**Calculated band gap, mean nearest-neighbour distance, density of states near the Fermi level and density of crystals of space group P-4m2**

Here we compare 8 crystals of space group P-4m2. For each one the table gives the band gap, mean nearest-neighbour distance, density of states near the Fermi level and density. The values come from LDA calculations in GPAW 26.7.0.

| crystal | band gap (eV) | mean nearest-neighbour distance (Å) | DOS within 0.2 eV of the Fermi level (states/eV per atom) | density (g/cm³) |
|---|---|---|---|---|
| ZnSnO2 | 0.0 | 2.068 | 0.04 | 6.352 |
| NbSiC2 | 0.0 | 1.948 | 0.62 | 5.030 |
| RbInCuN2 | 0.0 | 2.290 | 0.49 | 5.237 |
| In2AsN | 0.0 | 2.296 | 0.16 | 6.485 |
| MnZn3Be3Co | 0.0 | 2.381 | 0.50 | 6.855 |
| ZrNbO4 | 0.0 | 2.036 | 0.61 | 6.674 |
| GeSnPb2 | 0.0 | 2.760 | 0.19 | 7.533 |
| CdGeBi2 | 0.0 | 2.965 | 0.52 | 9.450 |

CdGeBi2 has the largest mean nearest-neighbour distance in the table, at 2.965 Å. NbSiC2 has the smallest, at 1.948 Å. The mean nearest-neighbour distance and the density tend to rise together. A larger mean nearest-neighbour distance usually goes with a higher density. ZrNbO4 has a mean nearest-neighbour distance of 2.036 Å and a density of 6.674 g/cm³. RbInCuN2 has a larger mean nearest-neighbour distance, 2.290 Å. Its density, 5.237 g/cm³, is nonetheless lower. This pair goes against the trend.